### A table of density of states near the Fermi level, formation energy and mean nearest-neighbour distance for crystals that contain oxygen

We calculated the density of states near the Fermi level, formation energy and mean nearest-neighbour distance of 8 crystals that contain oxygen with r2SCAN, using the unnamed code, and list them in the table.

| crystal | DOS within 0.2 eV of the Fermi level (states/eV per atom) | formation energy (eV/atom) | mean nearest-neighbour distance (Å) |
|---|---|---|---|
| MgCd2SnO4 (P3m1) | 0.06 | −1.4422 | 2.125 |
| NbPb2BiO6 (P4/mmm) | 0.18 | −1.5749 | 2.234 |
| NbSn2SbO6 (Pmm2) | 0.23 | −1.5576 | 2.023 |
| LiOsSi2O6 (Fm-3m) | 0.28 | −0.6690 | 2.029 |
| LiTiO2 (R3m) | 0.40 | −2.7630 | 2.055 |
| KSrHf2O6 (P4/mmm) | 0.58 | −3.1633 | 2.233 |
| La2YO2 (I4/mmm) | 1.03 | −2.2641 | 2.703 |
| Sc6In2O (Fm-3m) | 1.10 | −1.0500 | 2.428 |

Among these crystals, KSrHf2O6 has the lowest formation energy, −3.1633 eV/atom, and LiOsSi2O6 the highest, −0.6690 eV/atom. In this table, the formation energy and the mean nearest-neighbour distance show no clear relation to each other.